**Calculated substitution energy, density of states near the Fermi level and distance to the site's neighbours for indium-doped crystals that contain copper**

We calculated substitution energy, density of states near the Fermi level and distance to the site's neighbours for 7 indium-doped crystals that contain copper with r2SCAN, using the unnamed plane-wave code. The table gives the results.

| crystal | crystal structure | defect | substitution energy (eV) | DOS within 0.4 eV of the Fermi level (states/eV per atom) | mean distance to neighbours (Å) |
|---|---|---|---|---|---|
| Al3Cu | P4/mmm | In-doped, cell of 32 atoms | 0.78 | 0.3 | 2.9220 |
| CaCu2O3 | Pmmn | In-doped, cell of 48 atoms | 3.16 | 0.3 | 2.2146 |
| CuPdSi2Ge2 | R3m | In-doped, cell of 24 atoms | -0.49 | 0.3 | 2.8158 |
| CuAu3Sn4 | P-3m1 | In-doped, cell of 32 atoms | -0.32 | 0.3 | 2.8099 |
| Cu2AgSn | Pmn2_1 | In-doped, cell of 32 atoms | -0.25 | 0.3 | 2.8175 |
| Ca2CuO3 | Immm | In-doped, cell of 30 atoms | 0.59 | 0.2 | 2.0473 |
| CaCuO2 | P4/mmm | In-doped, cell of 32 atoms | -0.38 | 0.2 | 2.0376 |

- The largest distance to the site's neighbours is found for In-doped Al3Cu and the smallest distance to the site's neighbours for In-doped CaCuO2, at 2.9220 Å and 2.0376 Å.
- Crystals with a larger distance to the site's neighbours mostly have a higher density of states near the Fermi level.
- The 3 crystals that contain calcium have a mean distance to the site's neighbours of 2.0998 Å, the others one of 2.8413 Å.

Energies are given for neutral defects, referenced to the pure elements as the source and sink of atoms.